Computed surface energy and band gap for films that contain oxygen

Each of the 12 films that contain oxygen below is given with its surface energy and band gap. These were calculated with PBE in VASP.

| crystal | crystal structure | film | surface energy (J/m²) | band gap (eV) |
|---|---|---|---|---|
| Li2NiAuO4(100) | I-4m2 | 10.8 Å | 0.157 | 0.00 |
| Ag3O4(010) | P2_1/c | 9.3 Å | 0.912 | 0.00 |
| CdO(110) | rock salt | 8.5 Å | 1.165 | 0.00 |
| ZnBi2O6(001) | P4_2/mnm | 5.0 Å | 1.442 | 0.42 |
| GeO2(001) | rutile | 4.4 Å | 2.074 | 0.58 |
| LaAgSO(100) | P4/nmm | 12.3 Å | 0.774 | 1.14 |
| InHO2(100) | Pmn2_1 | 16.7 Å | 1.099 | 1.52 |
| Bi2SeO2(101) | I4/mmm | 7.5 Å | 0.334 | 1.70 |
| NbNO(001) | P2_1/c | 7.7 Å | 1.237 | 1.72 |
| HfGeN2O(010) | Cc | 12.5 Å | 1.354 | 1.73 |
| LiLaTiO4(100) | P4/nmm | 9.4 Å | 0.804 | 2.26 |
| HfSnO4(010) | Cmmm | 6.9 Å | 0.912 | 2.56 |

No clear link between surface energy and band gap appears in these data.